Using VASP with PBEsol, we calculated the Debye temperature and lattice parameter b of 14 crystals of space group P2/m that contain nitrogen. The table summarizes the values.

| crystal | elastic Debye temperature (K) | b (Å) |
|---|---|---|
| BaSrBrN | 239.85 | 3.990 |
| SrCaBrN | 333.22 | 3.787 |
| Y2GaInN4 | 442.59 | 3.358 |
| Sc2InBN4 | 520.92 | 3.357 |
| Y3Sc2InN6 | 626.59 | 3.333 |
| YSc2InN4 | 658.35 | 3.275 |
| GaInB2N4 | 443.53 | 3.266 |
| Y3Sc2AlN6 | 683.57 | 3.261 |
| Y2ScGaN4 | 591.11 | 3.255 |
| YScAlInN4 | 633.59 | 3.233 |
| YSc2GaN4 | 680.21 | 3.198 |
| YSc2AlN4 | 786.59 | 3.180 |
| Sc2AlGa3N6 | 742.48 | 3.049 |
| ScAl2GaN4 | 897.66 | 2.987 |

At the upper end of the Debye temperature values is ScAl2GaN4, with 897.66 K. At the lower end is BaSrBrN, with 239.85 K. The lattice parameter b and the Debye temperature mostly move in opposite directions. A crystal with a larger lattice parameter b usually has a lower Debye temperature. One exception: YSc2InN4 has a larger lattice parameter b than Y2ScGaN4 (3.275 Å against 3.255 Å), while the Debye temperature of YSc2InN4 is higher (658.35 K against 591.11 K). The same departure from the tendency is seen for Y3Sc2InN6 relative to GaInB2N4. Y3Sc2InN6 has a larger lattice parameter b, 3.333 Å as opposed to 3.266 Å. Its Debye temperature is nevertheless higher, at 626.59 K compared with 443.53 K for GaInB2N4.